# Maximum atomic spin moment and maximum gap near the Fermi level for a set of point defects in crystals that contain silicon

The following values of maximum atomic spin moment and maximum gap near the Fermi level were calculated for 15 point defects in crystals that contain silicon with PBEsol, using VASP.

| crystal | crystal structure | defect | max. spin moment of an atom (μB) | max. gap near the Fermi level (eV) |
|---|---|---|---|---|
| Si3N4 | I-43d | Al-doped, cell of 56 atoms | 0.05 | 3.893 |
| Ge2SiN4 | I-42d | Al-doped, cell of 28 atoms | 0.06 | 2.550 |
| SiGe5N8 | F-43m | Ga-doped, cell of 28 atoms | 0.09 | 1.951 |
| Si4GeSnN8 | P1 | Al-doped, cell of 28 atoms | 0.10 | 2.522 |
| Li4Cd2SiGeO8 | Pm | Li vacancy (site 1 of 2), cell of 31 atoms | 0.17 | 2.612 |
| Si2GeO6 | C2 | 12.5% Al | 0.17 | 4.434 |
| Th2SiGeO8 | I-4m2 | B-doped, cell of 48 atoms | 0.18 | 4.098 |
| Si3GeO8 | Immm | Bi-doped, cell of 48 atoms | 0.24 | 1.867 |
| Mg4SiGeO8 | I-4 | Mg vacancy, cell of 27 atoms | 0.30 | 3.706 |
| Si3Bi4O12 | I-43d | Si-on-Bi antisite, cell of 38 atoms | 0.32 | 1.649 |
| BaSi6N8 | Imm2 | 12.5% C | 0.33 | 1.998 |
| SiGe2Sn3N8 | Pm | 12.5% C | 0.35 | 0.463 |
| SiGeO4 | Pmmm | 25% Fe | 1.56 | 0.395 |
| Si3Ge2SnN8 | Pm | Cr-doped, cell of 28 atoms | 1.77 | 0.662 |
| Mg2SiGeN4 | P2_1 | Fe-doped, cell of 32 atoms | 2.97 | 0.635 |

The largest maximum atomic spin moment in the table belongs to Fe-doped Mg2SiGeN4, at 2.97 μB. The smallest maximum atomic spin moment belongs to Al-doped Si3N4, at 0.05 μB. In most cases, a larger maximum gap near the Fermi level goes with a smaller maximum atomic spin moment. The tendency does not hold for the Mg vacancy in Mg4SiGeO8 and Ga-doped SiGe5N8. The maximum gap near the Fermi level of the Mg vacancy in Mg4SiGeO8 is larger, 3.706 eV against 1.951 eV, but its maximum atomic spin moment, 0.30 μB, is larger than that of Ga-doped SiGe5N8, 0.09 μB.